Bulk modulus, volume per atom and transverse speed of sound for a set of crystals that contain tantalum

Below are the bulk modulus, volume per atom and transverse speed of sound of 11 crystals that contain tantalum. All values come from PET-OMat-S calculations run in UPET 0.3.1.

```
crystal	structure	bulk modulus (GPa)	volume per atom (Å³)	transverse speed of sound (km/s)
TaW5Mo2	I4/mmm	270.7	16.29	2.7
Ta2Mo3	R-3m	230.3	16.66	2.6
Ta8Co	I4/mmm	192.1	17.39	1.7
TaVCN	Pmn2_1	300.9	10.13	4.3
TiTaNb2C4	P2/m	284.4	11.09	4.4
TaNbSiC	R3m	185.8	14.27	2.1
Ta3VC4	C2/m	296.8	10.77	3.8
TiTaRu2	Heusler	226.2	15.29	2.5
Ta2WMoP4	P3m1	207.4	15.22	3.6
Ta3Nb3PN5	C2	284.8	11.91	4.0
TiTaWC3	I4mm	317.2	10.66	3.9
```

Among these crystals, Ta8Co has the largest volume per atom (17.39 Å³) and TaVCN the smallest (10.13 Å³). Crystals with a larger volume per atom mostly have a lower transverse speed of sound, though not in every case. For TaW5Mo2 and TaNbSiC, things go the other way: TaW5Mo2 leads in volume per atom with 16.29 Å³ against 14.27 Å³, but its transverse speed of sound is higher, at 2.7 km/s compared with 2.1 km/s. Averaged over the 5 crystals that contain carbon, the volume per atom is 11.38 Å³, compared with 15.46 Å³ for all others. For TiTaRu2 and Ta2WMoP4, the volume per atom is about the same (15.29 Å³, 15.22 Å³), while the transverse speed of sound differs clearly (2.5 km/s, 3.6 km/s).